Comparison of crystals that contain tellurium by Fermi velocity, density and density of states near the Fermi level

The 6 crystals that contain tellurium in the table were treated with PBE in VASP, and their Fermi velocity, density and density of states near the Fermi level are given as calculated. Unlike the other columns, the mean atomic mass comes from the formula, not from the calculations.

```
crystal           mean atomic mass (u)  mean Fermi velocity (×10⁵ m/s)  density (g/cm³)  DOS within 0.2 eV of the Fermi level (states/eV per atom)
AlAuTe2 (R-3m)                  119.79                           7.066             8.09                                                        0.5
In2TeC (R-3m)                    92.31                           7.873             7.32                                                        0.3
InCuTe2 (P4/mmm)                108.39                           6.745             6.92                                                        0.5
AlAgTe2 (R-3m)                   97.51                           5.153             6.46                                                        0.4
AlCuTe2 (R-3m)                   86.43                           5.579             6.31                                                        0.5
YTe (WC type)                   108.25                           2.670             6.07                                                        1.4
```

No crystal in the table exceeds In2TeC in Fermi velocity, at 7.873 ×10⁵ m/s, and none falls below YTe, at 2.670 ×10⁵ m/s. Crystals with a higher density tend to have a higher Fermi velocity as well. One departure from this trend concerns AlAuTe2 and In2TeC. Although the density of AlAuTe2 is higher (8.09 g/cm³ versus 7.32 g/cm³), its Fermi velocity is lower (7.066 ×10⁵ m/s versus 7.873 ×10⁵ m/s).